### Table of lattice parameters a for crystals of space group P-4m2 that contain nitrogen

Calculations with PBE in SIESTA 5.4.2 gave the lattice parameters a shown below for 10 crystals of space group P-4m2 that contain nitrogen. The mean atomic mass is not a calculated result. It follows from the chemical formula.

```
crystal	a (Å)	mean atomic mass (u)
Ga2PN	3.5817	46.11
Ni2HN	2.6673	33.10
In2AsN	3.9994	79.64
Mn3IrN	3.8866	74.21
RbMnCuN2	3.6194	46.39
AlGa2AsN4	3.2732	37.17
AlBN2	2.8161	16.45
RbTiCuN2	3.6147	44.98
YGaN2	3.5203	46.66
Cu2NF	2.9282	40.02
```

Crystals with a higher mean atomic mass mostly have a larger lattice parameter a as well. The tendency does not hold for YGaN2 and RbTiCuN2. Although YGaN2 has the higher mean atomic mass, 46.66 u against 44.98 u, its lattice parameter a of 3.5203 Å is smaller than the 3.6147 Å of RbTiCuN2.